### Calculated isotopically pure lattice thermal conductivity at 300 K and lattice parameter a for crystals of space group Pm-3m

Listed below are 7 crystals of space group Pm-3m together with their isotopically pure lattice thermal conductivity at 300 K and lattice parameter a. The values come from PET-MAD-S 1.6 calculations performed in UPET 0.3.1.

| crystal | lattice thermal conductivity at 300 K, single isotopes (W/(m K)) | a (Å) |
|---|---|---|
| Sr3SbN | 3 | 5.18 |
| Sr3BiN | 3 | 5.22 |
| CaMg3S4 | 8 | 5.35 |
| Ca3PCl3 | 4 | 5.69 |
| Ca3AsCl3 | 4 | 5.75 |
| SrCa3S4 | 11 | 5.80 |
| Sr3CaS4 | 9 | 5.97 |

For the 3 entries that contain sulfur, the isotopically pure lattice thermal conductivity at 300 K averages 9 W/(m K). The corresponding mean for the other entries is 4 W/(m K). Taken as a whole, the entries with a larger lattice parameter a also show a higher isotopically pure lattice thermal conductivity at 300 K in most cases. Ca3AsCl3 and CaMg3S4 run counter to this tendency. Ca3AsCl3 has the larger lattice parameter a of the two, 5.75 Å against 5.35 Å, but a lower isotopically pure lattice thermal conductivity at 300 K, 4 W/(m K) against 8 W/(m K).